Computed densities for crystals of space group P-6m2

Using VASP 6.6.1 at the SCAN level, the densities were worked out for 11 crystals of space group P-6m2, as the table shows. The mean atomic mass in the table was not a result of the calculations. It followed directly from the chemical formula.

```
crystal    mean atomic mass (u)  density (g/cm³)
SiC                       20.05            3.057
HfNbN2                    74.85           11.208
Ti4InGeC2                 50.37            5.955
TaWN2                     98.20           15.690
Ba3SeS2                   92.51            4.511
MgZnO2                    30.42            4.562
NiRu2Mo                   89.20           11.235
InBN2                     38.41            5.502
K2Be2SbAs                 48.82            3.225
ScV2IN2                   50.29            6.004
Ta2CN                     96.98           14.663
```

The highest density belonged to TaWN2 (15.690 g/cm³), the lowest to SiC (3.057 g/cm³). Crystals with a higher density mostly had a higher mean atomic mass as well. A counterexample came from ScV2IN2 and Ba3SeS2: with 6.004 g/cm³ the density of ScV2IN2 was higher than the 4.511 g/cm³ of Ba3SeS2, but its mean atomic mass of 50.29 u was lower than 92.51 u. The lower density of Ba3SeS2 came entirely from how much room its atoms took up: 34.05 Å³ per atom, while ScV2IN2 needed only 13.91 Å³. That outweighed the heavier atoms of Ba3SeS2, because density is mean atomic mass divided by volume per atom. Similar densities did not mean similar mean atomic masses: Ba3SeS2 and MgZnO2 had 4.511 g/cm³ and 4.562 g/cm³, but 92.51 u and 30.42 u.